Calculations with PET-OMAD-S in UPET 0.3.1 give the Young's modulus, bulk modulus and volume per atom of the 14 crystals of space group Fm-3m that contain silver listed in the table below.

| crystal | Young's modulus (GPa) | bulk modulus (GPa) | volume per atom (Å³) |
|---|---|---|---|
| Cs2AgBiBr6 | 24.79 | 25.29 | 35.001 |
| Li3Ag | 22.66 | 26.35 | 16.244 |
| Cs2InAgBr6 | 27.17 | 26.81 | 32.522 |
| Cs2AgAsBr6 | 26.91 | 26.91 | 31.688 |
| Rb2InAgBr6 | 27.78 | 27.32 | 31.995 |
| K2InAgBr6 | 25.73 | 28.04 | 31.683 |
| Cs2AgSbCl6 | 27.58 | 29.63 | 29.554 |
| K2InAgCl6 | 26.07 | 31.79 | 27.047 |
| Cs2InAgCl6 | 32.34 | 31.81 | 27.963 |
| MgAg6Cl8 | 24.81 | 45.65 | 21.345 |
| LiAg7 | 97.61 | 100.95 | 16.337 |
| NbAg3 | 86.79 | 140.77 | 16.804 |
| Nb3Ag | 99.24 | 167.40 | 17.270 |
| AgW2O6 | 272.59 | 235.34 | 12.683 |

Crystals with a higher bulk modulus tend to have a smaller volume per atom, though the rule is not without exceptions. Exceptions exist, and Cs2InAgCl6 and Li3Ag provide one. Although Cs2InAgCl6 has the higher bulk modulus of the two, 31.81 GPa against 26.35 GPa, its volume per atom of 27.963 Å³ is larger than that of Li3Ag, 16.244 Å³. Consider the series K2InAgBr6 31.683 Å³, Rb2InAgBr6 31.995 Å³, Cs2InAgBr6 32.522 Å³. One element is replaced by the next one down its group, and each time the volume per atom increases. Averaged over the 5 crystals that contain bromine, the volume per atom comes to 32.578 Å³, compared with 20.583 Å³ for the rest. The volume per atom spans a range from 12.683 Å³ for AgW2O6 up to 35.001 Å³ for Cs2AgBiBr6.